The maximum atomic spin moment and gap between filled and empty levels listed here for 12 point defects in crystals that contain titanium are calculated values (LDA, CP2K). Geometries come from an earlier relaxation with PBE.

```json
[
  {"crystal": "TiHgN2", "crystal structure": "P3m1", "defect": "Si-doped, cell of 36 atoms", "max. spin moment of an atom (μB)": 0.3, "gap between filled and empty levels (eV)": 0.000},
  {"crystal": "TiGeO4", "crystal structure": "Cmmm", "defect": "Ge vacancy, cell of 23 atoms", "max. spin moment of an atom (μB)": 1.0, "gap between filled and empty levels (eV)": 0.102},
  {"crystal": "TiO2", "crystal structure": "P4_2/mnm", "defect": "Ag-doped, cell of 48 atoms", "max. spin moment of an atom (μB)": 0.3, "gap between filled and empty levels (eV)": 0.023},
  {"crystal": "MgTi2MnO6", "crystal structure": "R3", "defect": "Mg vacancy, cell of 39 atoms", "max. spin moment of an atom (μB)": 4.5, "gap between filled and empty levels (eV)": 0.000},
  {"crystal": "TiZnO3", "crystal structure": "R-3", "defect": "Bi-doped, cell of 40 atoms", "max. spin moment of an atom (μB)": 0.2, "gap between filled and empty levels (eV)": 0.065},
  {"crystal": "PbTiO3", "crystal structure": "P4mm", "defect": "Ga-doped, cell of 30 atoms", "max. spin moment of an atom (μB)": 0.7, "gap between filled and empty levels (eV)": 0.299},
  {"crystal": "TiSi2O6", "crystal structure": "C2", "defect": "P-doped, cell of 36 atoms", "max. spin moment of an atom (μB)": 0.9, "gap between filled and empty levels (eV)": 0.788},
  {"crystal": "TiSn3O8", "crystal structure": "C222", "defect": "F interstitial, cell of 37 atoms", "max. spin moment of an atom (μB)": 0.7, "gap between filled and empty levels (eV)": 0.595},
  {"crystal": "TiMnO3", "crystal structure": "R-3", "defect": "Sb-doped, cell of 40 atoms", "max. spin moment of an atom (μB)": 4.6, "gap between filled and empty levels (eV)": 0.171},
  {"crystal": "Ti3VO8", "crystal structure": "Pm", "defect": "O vacancy (site 6 of 8), cell of 23 atoms", "max. spin moment of an atom (μB)": 1.3, "gap between filled and empty levels (eV)": 0.000},
  {"crystal": "TiSi2SnO8", "crystal structure": "Immm", "defect": "B-doped, cell of 36 atoms", "max. spin moment of an atom (μB)": 0.7, "gap between filled and empty levels (eV)": 0.094},
  {"crystal": "Mg2TiGeO6", "crystal structure": "R3", "defect": "Mg-on-Ti antisite, cell of 40 atoms", "max. spin moment of an atom (μB)": 0.2, "gap between filled and empty levels (eV)": 0.000}
]
```

No pattern connecting gap between filled and empty levels and maximum atomic spin moment emerges from this table.